## Sheets that contain bromine: energy above the bulk, ionisation energy and layer spacing

The table below lists the energy above the bulk, ionisation energy and layer spacing of 8 sheets that contain bromine, calculated with PBE+D3(BJ) in VASP 6.6.1.

| crystal | form | energy above the bulk (J/m²) | ionisation energy (eV) | layer spacing (Å) |
|---|---|---|---|---|
| SbBrO | 2 layers | 0.3 | 6.608 | 8.253 |
| Nb3Br8 | 2 layers | 0.3 | 4.494 | 6.457 |
| GdYBr6 | 2 layers | 0.2 | 7.392 | 6.399 |
| SbBr3 | 4 layers | 0.2 | 6.538 | 6.361 |
| Mg2Br3Cl | 2 layers | 0.2 | 7.300 | 6.260 |
| ScAgBr4 | 2 layers | 0.2 | 5.979 | 6.218 |
| NiBr2 | 4 layers | 0.3 | 5.903 | 6.050 |
| LiCuBr2 | 4 layers | 0.3 | 5.455 | 5.210 |

The upper end of the ionisation energy range was 7.392 eV, for GdYBr6. The lower end was 4.494 eV, for Nb3Br8. Crystals with a higher energy above the bulk generally had a lower ionisation energy. Against the tendency, SbBrO shows a higher energy above the bulk than ScAgBr4 (0.3 J/m² vs. 0.2 J/m²), while its ionisation energy is higher (6.608 eV vs. 5.979 eV).